Calculated maximum atomic spin moment and lattice parameter c for crystals of space group Cmce that contain germanium

The table lists maximum atomic spin moment and lattice parameter c for 10 crystals of space group Cmce that contain germanium, calculated with PBE+U in VASP.

| crystal | max. spin moment of an atom (μB) | c (Å) |
|---|---|---|
| Eu2Pd5Ge4 | 6.7 | 5.914 |
| EuGeN2 | 6.7 | 7.290 |
| EuY4Si2Ge2 | 6.7 | 7.675 |
| Gd2Al3Ge4 | 6.9 | 7.903 |
| Gd5Ge2Sb2 | 7.2 | 7.973 |
| Gd5Ge2Sn2 | 7.0 | 7.987 |
| Eu2Al2GaGe4 | 6.7 | 8.035 |
| Gd2Ga3Ge4 | 6.9 | 8.083 |
| Eu5Ge2Bi2 | 6.8 | 8.418 |
| Eu2Ge4Sn3 | 6.7 | 8.819 |

The lattice parameter c is largest for Eu2Ge4Sn3, at 8.819 Å, and smallest for Eu2Pd5Ge4, at 5.914 Å. Across these crystals, the lattice parameter c gives no clear indication of the maximum atomic spin moment.